# Computed basal-plane Drude plasma energy, basal-plane product of resistivity and mean free path and Debye temperature for crystals that contain nickel

The table reports basal-plane Drude plasma energy, basal-plane product of resistivity and mean free path and Debye temperature for 13 crystals that contain nickel. These values were not measured but calculated, with PBEsol in VASP.

```
crystal     structure  basal-plane Drude plasma energy (eV)  basal-plane product of resistivity and mean free path (×10⁻¹⁶ Ω m²)  elastic Debye temperature (K)
In2Ni3Sn       P6/mmm                                  3.68                                                                16.45                            327
Sr2NiCuSb2      P-6m2                                  3.88                                                                18.74                            262
TiNiSi4        P4/mmm                                  3.97                                                                17.33                            656
Al3CoNiRu        P4mm                                  4.38                                                                12.87                            581
NbNi3          I4/mmm                                  4.57                                                                11.45                            476
InNi2Cu        I4/mmm                                  5.15                                                                13.16                            358
TaNi           P4/nmm                                  5.21                                                                 9.06                            342
CoNiSi4        P4/mmm                                  5.79                                                                13.95                            580
NiCu2Ag          P4mm                                  5.86                                                                 8.29                            313
NiPd          WC type                                  6.01                                                                 5.71                            351
Al3Ni2Rh        P-3m1                                  6.16                                                                 8.32                            417
FeNiPt           P3m1                                  7.13                                                                 5.61                            387
NiIr           P4/mmm                                  7.51                                                                 4.68                            422
```

The Debye temperature and the basal-plane Drude plasma energy do not appear to be related in any systematic way here. The highest Debye temperature in the table is found for TiNiSi4 (656 K), and the lowest Debye temperature for Sr2NiCuSb2 (262 K). The 3 crystals that contain copper have a mean Debye temperature of 311 K, compared with 454 K for the remaining crystals.